**The elastic constant C33 and elastic constant C44 of crystals that contain tellurium from calculation**

For 11 crystals that contain tellurium, the elastic constant C33 and elastic constant C44 given below were calculated with PBEsol in GPAW 26.7.0.

| crystal | structure | C33 (GPa) | C44 (GPa) |
|---|---|---|---|
| In3AgP2Te2 | P-4m2 | 75 | 25.52 |
| In3AgAs2Te2 | P-4m2 | 68 | 24.65 |
| In3AuSb2Te2 | P-4m2 | 62 | 23.78 |
| In3AgSb2Te2 | P-4m2 | 58 | 22.98 |
| ZnGaInTe4 | I-4 | 47 | 22.81 |
| Zn2CdTe2Se | P3m1 | 94 | 17.53 |
| Mg3Te2S | I-4m2 | 45 | 17.50 |
| AlInTeC | R3m | 98 | 14.86 |
| NaAlTe2 | I4/mcm | 79 | 12.81 |
| CaMgTe2 | P3m1 | 44 | 2.86 |
| NaZnCuTe2 | P-4m2 | 73 | 2.21 |

Knowing the elastic constant C44 of a crystal in this set says little about its elastic constant C33. Replacing one element by its heavier group neighbours lowers the elastic constant C33 at every step: In3AgP2Te2 75 GPa, In3AgAs2Te2 68 GPa, In3AgSb2Te2 58 GPa.